All values in the table are calculated. They cover the band gap, bulk modulus, transverse speed of sound and elastic constant C33 of 18 crystals of space group P3m1 and come from PBE runs in the unnamed code.

```
crystal     band gap (eV)  bulk modulus (GPa)  transverse speed of sound (km/s)  C33 (GPa)
CsYWMoO8            4.166               19.13                             1.767         16
CsInWMoO8           4.176               21.98                             1.795         17
Mg3Te2Se            1.842               36.62                             1.947         63
SiSn7               0.000               39.17                             2.046         80
Mg3TeS2             1.315               45.38                             2.448         81
MgZnSe2             1.555               49.65                             2.189         89
ZnCd5SeS5           0.720               52.90                             1.954         93
Zn2Cd4TeS5          0.258               52.93                             2.041         94
In2AsP              0.000               52.86                             2.326        106
CaTiTeO2            0.000               84.26                             2.454        130
SiGe7               0.000               61.20                             3.092        137
In2PN               0.000               76.44                             2.407        154
CaTiSeO2            0.662              100.20                             2.961        163
Si5Ge               0.566               83.86                             4.626        180
CaTiSO2             1.346              112.38                             3.501        180
ZnHgO2              0.000               94.91                             1.567        208
Al3NiPt             0.000              140.39                             3.259        285
Ga5In3N8            0.313              146.43                             3.482        304
```

On the whole, the bulk modulus is higher where the transverse speed of sound is higher. One exception is Mg3TeS2, whose transverse speed of sound of 2.448 km/s is higher than the 1.567 km/s of ZnHgO2, whilst its bulk modulus, 45.38 GPa, is lower than 94.91 GPa. The transverse speed of sound ranges from 1.567 km/s for ZnHgO2 to 4.626 km/s for Si5Ge.